## Calculated lattice parameter a and formation energy for crystals of space group P3m1 that contain tellurium

The table below lists the lattice parameter a and formation energy of 18 crystals of space group P3m1 that contain tellurium. All values were calculated with rev-vdW-DF2 in VASP. Calculations like these do not show whether all of these crystals can actually be made, and some of them exist only on paper.

| crystal | a (Å) | formation energy (eV/atom) |
|---|---|---|
| Nb4Te2Se3S3 | 3.4526 | -0.863 |
| ZrPd4Te5Se5 | 3.8938 | -0.412 |
| Sn5TeSe8S | 3.8643 | -0.321 |
| ReMoSn2Te8 | 3.6706 | 0.034 |
| Ga7InTe3Se5 | 3.9422 | -0.427 |
| HgSnSb2Te5 | 4.4017 | -0.140 |
| HfMoTe3Se | 3.6444 | -0.572 |
| PtWSnTe6 | 3.9587 | -0.038 |
| AlBiSb2Te5 | 4.3350 | -0.137 |
| Mo4Te7S | 3.4857 | -0.325 |
| Ti2Te3Se | 3.6682 | -0.709 |
| PtWTe2Se2 | 3.6943 | -0.124 |
| Hf2SnTe2Se4 | 3.8288 | -0.830 |
| Re4TeSe5S2 | 3.2840 | -0.111 |
| Sb2TeSe | 4.2279 | -0.163 |
| TiWTeS3 | 3.2910 | -0.916 |
| Mo2TeSe | 3.2561 | 0.116 |
| W2Sn2Te3S5 | 3.3810 | -0.319 |

The largest lattice parameter a is found for HgSnSb2Te5 and the smallest for Mo2TeSe, with values of 4.4017 Å and 3.2561 Å. In this table, there is no clear relation between the lattice parameter a and the formation energy.

For the crystals that contain antimony, 3 in total, the mean lattice parameter a is 4.3215 Å. For the rest it is 3.6210 Å. With 3.2910 Å and 3.2561 Å, TiWTeS3 and Mo2TeSe are very close in lattice parameter a. Their formation energy, however, is -0.916 eV/atom for TiWTeS3 and 0.116 eV/atom for Mo2TeSe.